# Crystals that contain gallium: calculated minimum direct gaps

For 13 crystals that contain gallium, the minimum direct gaps listed here were calculated with TASK, using GPAW. Before these calculations, the structures were relaxed with another method, PBE. Unlike the other columns, the mean atomic mass comes from the formula, not from the calculations.

```
crystal,structure,mean atomic mass (u),minimum direct gap (eV)
GaTlSe2,I222,108.01,1.4
GaInSe2,I222,85.62,0.7
GaAlSb2,R3m,85.06,0.9
GaAlSb2,P-4m2,85.06,1.2
GaInN2,R3m,53.14,0.9
Ga2InN3,Immm,49.38,1.3
GaN,wurtzite,41.87,2.9
GaN,NiAs type,41.87,2.3
Ga4N3F3,C2,37.79,2.4
Ga2O3,R-3c,37.49,4.1
Sc2GaN3,P-3m1,33.61,2.9
ScGaO3,P6_3/mmc,32.54,4.2
AlGaO3,Cm,28.94,5.0
```

Crystals with a larger minimum direct gap mostly have a lower mean atomic mass. One exception is GaTlSe2: its minimum direct gap is larger than that of GaInN2 (1.4 eV against 0.9 eV), yet its mean atomic mass, 108.01 u, is higher than that of GaInN2, 53.14 u. On average, the minimum direct gap is 4.4 eV for the 3 crystals that contain oxygen, against 1.7 eV for the rest.